I calculated the band gap, volume per atom and density of 11 crystals that contain oxygen with LDA, using VASP 6.6.1, and put the results in the table below. The mean atomic mass column comes straight from the chemical formula, not from the calculations.

```
crystal            band gap (eV)  volume per atom (Å³)  mean atomic mass (u)  density (g/cm³)
NaIO4 (I4_1/a)              1.66                 12.77                    36            4.634
LiInO2 (P6_3/mmc)           1.94                 13.10                    38            4.872
LaNbSi2O8 (I-4m2)           2.38                 11.55                    35            4.985
SrAs2O6 (P-31m)             3.68                 12.22                    37            5.034
Fe2O3 (R-3c)                0.00                  8.21                    32            6.458
Sr2CdWO6 (I4/m)             3.00                 13.17                    57            7.155
InAgO2 (R-3m)               0.37                 14.19                    64            7.452
HfGeSn2O8 (Cmm2)            2.00                 11.29                    51            7.560
BaSrZnWO6 (F-43m)           2.70                 12.51                    57            7.567
ZrTiPb2O6 (R3m)             2.46                 12.99                    65            8.304
Hf2TiMoO8 (Pmm2)            0.00                  9.98                    52            8.720
```

- As a rough trend, the entries with a higher density also have a higher mean atomic mass.
- It doesn't hold for every pair. For Fe2O3 I get a density of 6.458 g/cm³ and a mean atomic mass of 32 u, for LiInO2 a density of 4.872 g/cm³ and a mean atomic mass of 38 u, so Fe2O3 has the higher density but its mean atomic mass is lower.
- The density of LiInO2 is lower than that of Fe2O3 despite its heavier atoms, simply because the volume per atom of LiInO2 is 13.10 Å³, against 8.21 Å³ for Fe2O3.
- Of all the entries, Hf2TiMoO8 comes out with the highest density (8.720 g/cm³), while the lowest density belongs to NaIO4 (4.634 g/cm³).

LDA usually gives volumes slightly smaller than measured, so the densities come out slightly too high.